## Crystals of space group P4/mmm and their Debye temperature and longitudinal speed of sound

The table below lists the Debye temperature and longitudinal speed of sound of 13 crystals of space group P4/mmm, calculated with PET-MAD-S 1.6 in UPET.

\begin{tabular}{lrr}
\hline
crystal & elastic Debye temperature (K) & longitudinal speed of sound (km/s) \\
\hline
ThY & 170.0 & 2.75 \\
InPt6Sb & 232.1 & 3.72 \\
NaAgCl2 & 221.2 & 3.85 \\
Sr2AsH & 295.1 & 4.37 \\
Zr2TiIn & 268.0 & 4.42 \\
MgPbS2 & 294.5 & 4.54 \\
BaAl4Si3 & 305.2 & 4.93 \\
ZrHfSi2 & 311.8 & 5.08 \\
YInN2 & 538.5 & 6.59 \\
Mg4SiGe & 509.3 & 6.87 \\
CaMgS2 & 507.7 & 7.06 \\
TiInN2 & 609.8 & 7.29 \\
YGaN2 & 623.8 & 7.40 \\
\hline
\end{tabular}

Among these crystals, the highest Debye temperature belongs to YGaN2, at 623.8 K, and the lowest to ThY, at 170.0 K. In general, a higher longitudinal speed of sound goes with a higher Debye temperature in this table, though not in every case. For CaMgS2 and YInN2, the tendency is reversed. Although CaMgS2 has the higher longitudinal speed of sound (7.06 km/s against 6.59 km/s), its Debye temperature of 507.7 K is lower than that of YInN2, 538.5 K. A mean Debye temperature of 590.7 K holds for the 3 crystals that contain nitrogen, against 311.5 K for all others.